Computed volume per atom and density across crystals of space group R-3c

For 12 crystals of space group R-3c, the volume per atom and density shown below come from calculations with PBE, run in VASP.

| crystal | volume per atom (Å³) | density (g/cm³) |
|---|---|---|
| CuIrO3 | 10.729 | 9.403 |
| GaBiO3 | 12.073 | 8.987 |
| Ni3B | 10.142 | 7.649 |
| PrTiO3 | 12.205 | 6.443 |
| NbCuO3 | 11.281 | 6.019 |
| In2Se3 | 26.764 | 5.789 |
| Li3AuO2 | 11.989 | 5.766 |
| Ag2Br3 | 27.261 | 5.548 |
| Ag2Cl3 | 23.597 | 4.533 |
| AlInS3 | 19.800 | 3.992 |
| Cs4BaBr6 | 47.756 | 3.630 |
| K6Br4O | 34.292 | 2.510 |

Where the density is higher, the volume per atom is mostly smaller. The tendency has exceptions, among them GaBiO3 and NbCuO3. Although the density of GaBiO3 is higher, at 8.987 g/cm³ against 6.019 g/cm³, its volume per atom is larger: 12.073 Å³ against 11.281 Å³. Heavier atoms explain it. The mean atomic mass of GaBiO3 is 65.3 u, while that of NbCuO3 is 40.9 u, so GaBiO3 ends up denser even with its larger volume per atom. The comparison of PrTiO3 with Li3AuO2 runs against the trend as well. Although PrTiO3 has the higher density (6.443 g/cm³ versus 5.766 g/cm³), the volume per atom of PrTiO3, at 12.205 Å³, is larger than the 11.989 Å³ found for Li3AuO2. Despite the larger volume per atom of PrTiO3, its density exceeds that of Li3AuO2. The reason is that its atoms average 47.4 u, compared with 41.6 u for Li3AuO2.